Calculated maximum shift of a host atom and outward shift of the neighbours of point defects in crystals that contain carbon

For each of 10 point defects in crystals that contain carbon, the table gives the maximum shift of a host atom and outward shift of the neighbours, computed with PET-MAD-S 1.6 using the UPET 0.3.1 code.

```
crystal   crystal structure                                                                                               defect  max. shift of a host atom (Å)  mean outward shift of neighbours (Å)
Hf4CN2                 Cmme                                                      C-on-N antisite (site 2 of 2), cell of 28 atoms                           0.02                                 -0.01
Nb4PC2S               P-6m2                                S vacancy, +2.4% biaxial strain in the (0001) plane, cell of 31 atoms                           0.04                                  0.00
ZrHf2C2N               P3m1  Zr-on-Hf antisite (next to 3 C and 3 N), +2.4% biaxial strain in the (0001) plane, cell of 24 atoms                           0.02                                  0.02
ZrTi2CN2               I4mm                                                                    N-on-C antisite, cell of 30 atoms                           0.03                                  0.02
ZrHf2CN2               Imm2                                                                         Zr vacancy, cell of 29 atoms                           0.11                                  0.09
MoSi3C4                P3m1                                                                         Mo vacancy, cell of 31 atoms                           0.12                                  0.09
Ge3C                 P6_3mc                                                           Ge vacancy (next to 1 C), cell of 31 atoms                           0.45                                  0.19
Si3Pb2C5                 C2                                                            C vacancy (site 2 of 3), cell of 29 atoms                           0.28                                  0.22
SiC                  P6_3mc                                                     Si-on-C antisite (site 1 of 2), cell of 32 atoms                           0.28                                  0.23
SiC2                   P3m1           Si-on-C antisite (site 3 of 4), −1.2% biaxial strain in the (0001) plane, cell of 24 atoms                           0.33                                  0.33
```

Averaged over the 4 crystals that contain nitrogen, the maximum shift of a host atom is 0.04 Å. For the others, it is 0.25 Å. As a loose trend, the outward shift of the neighbours is larger in those crystals whose maximum shift of a host atom is larger. One pair that breaks the pattern is the Ge vacancy in Ge3C and the Si-on-C antisite in SiC. Although the Ge vacancy in Ge3C has a larger maximum shift of a host atom (0.45 Å, compared with 0.28 Å for the Si-on-C antisite in SiC), its outward shift of the neighbours is smaller (0.19 Å, compared with 0.23 Å).